## Crystals of space group F-43m that contain oxygen: maximum zone-centre phonon frequency without LO shift, static permittivity and lattice parameter a

This table covers 12 crystals of space group F-43m that contain oxygen. The columns give maximum zone-centre phonon frequency without LO shift, static permittivity and lattice parameter a, calculated with PBEsol in VASP.

```
crystal,"max. phonon at Γ, no LO shift (cm⁻¹)",static relative permittivity,a (Å)
MgAl4HgO8,811.2,9.8,8.307
CaLaTiAlO6,840.5,91.5,7.601
SiGe6O8,862.1,12.3,9.831
BaTaSbO6,883.6,20.2,7.945
SrTaSbO6,929.6,24.4,7.876
TiSnO4,963.9,4.8,8.607
Be4TeO7,965.2,7.4,7.605
ZrTiO4,972.5,5.5,8.686
HfTiO4,991.5,4.9,8.638
BeMoO4,1040.7,4.4,7.794
ZrSiO4,1049.4,4.2,8.252
BeWO4,1076.5,4.0,7.836
```

The static permittivity is highest for CaLaTiAlO6 (91.5) and lowest for BeWO4 (4.0). Crystals with a higher maximum zone-centre phonon frequency without LO shift mostly have a lower static permittivity. SrTaSbO6 does not follow this. Its maximum zone-centre phonon frequency without LO shift is higher than that of MgAl4HgO8, 929.6 cm⁻¹ against 811.2 cm⁻¹. Yet its static permittivity is higher: 24.4 against 9.8.